### Point defects in crystals that contain niobium: density of states near the Fermi level and maximum shift of a host atom

The following density of states near the Fermi level and maximum shift of a host atom values were obtained from unnamed-code calculations with PBE. The set comprised 12 point defects in crystals that contain niobium.

| crystal | crystal structure | defect | DOS within 0.4 eV of the Fermi level (states/eV per atom) | max. shift of a host atom (Å) |
|---|---|---|---|---|
| NbVN2 | Pmm2 | V-on-Nb antisite, cell of 32 atoms | 0.19 | 0.048 |
| Ti2Ta2NbC5 | Cm | Ti vacancy (site 2 of 2), cell of 29 atoms | 0.27 | 0.088 |
| HfTa2Nb2C5 | R3m | Nb vacancy (site 2 of 2), cell of 29 atoms | 0.27 | 0.098 |
| TaNbN2 | Amm2 | N vacancy, +3% biaxial strain in the (11-20) plane, cell of 31 atoms | 0.27 | 0.057 |
| Hf2TiNb3N6 | P3m1 | Ti vacancy, cell of 47 atoms | 0.33 | 0.092 |
| HfNb2VC4 | R3m | V vacancy, cell of 31 atoms | 0.34 | 0.085 |
| HfNbW2C3 | R3m | Nb vacancy, cell of 27 atoms | 0.36 | 0.264 |
| Nb2CrB2 | P4/mbm | N interstitial, cell of 31 atoms | 0.44 | 0.213 |
| TaNbW2S8 | – | Ta-on-W antisite, sheet, cell of 36 atoms | 0.44 | 0.059 |
| NbW | Cmmm | O interstitial, cell of 33 atoms | 0.60 | 0.343 |
| Nb6BiSb | Pm-3 | Nb-on-Sb antisite, cell of 32 atoms | 0.72 | 0.021 |
| Ti5Nb | P6/mmm | Nb-on-Ti antisite (11-fold site), cell of 36 atoms | 1.33 | 0.059 |

The data showed no consistent trend between the maximum shift of a host atom and the density of states near the Fermi level. The maximum shift of a host atom was largest for the O interstitial in NbW (0.343 Å) and smallest for the Nb-on-Sb antisite in Nb6BiSb (0.021 Å). The mean maximum shift of a host atom was 0.222 Å among the 3 crystals that contain tungsten and 0.085 Å among the rest.